**Computed lattice parameter c, mean nearest-neighbour distance and formation energy for crystals of space group Pmn2_1 that contain carbon**

The table gives the lattice parameter c, mean nearest-neighbour distance and formation energy calculated for 9 crystals of space group Pmn2_1 that contain carbon. The calculations were performed with MACE 0.3.16 at the MACE-MPA-0 level.

| crystal | c (Å) | mean nearest-neighbour distance (Å) | formation energy (eV/atom) |
|---|---|---|---|
| WSiC2 | 4.4594 | 1.909 | 0.160 |
| ZrSiSnC | 4.6176 | 2.190 | −0.005 |
| MnCoSeC | 5.1191 | 2.018 | 0.105 |
| Co2SeC | 5.2290 | 1.998 | 0.195 |
| Si2SnC | 5.3123 | 2.083 | 0.355 |
| MnCoTeC | 5.4390 | 2.085 | 0.198 |
| ZrHfCN | 5.5621 | 2.293 | −1.315 |
| GeSn2C | 5.6218 | 2.319 | 0.493 |
| GePb2C | 5.9230 | 2.412 | 0.894 |

On the whole, crystals with a larger mean nearest-neighbour distance are found to have a larger lattice parameter c. A deviation is observed for ZrSiSnC compared with Co2SeC. Its mean nearest-neighbour distance is larger (2.190 Å against 1.998 Å), but its lattice parameter c (4.6176 Å) is smaller than that of Co2SeC (5.2290 Å). A mean lattice parameter c of 4.7964 Å is obtained for the 3 crystals that contain silicon, and one of 5.4823 Å for the remaining crystals. The largest lattice parameter c in the table is found for GePb2C (5.9230 Å), and the smallest for WSiC2 (4.4594 Å).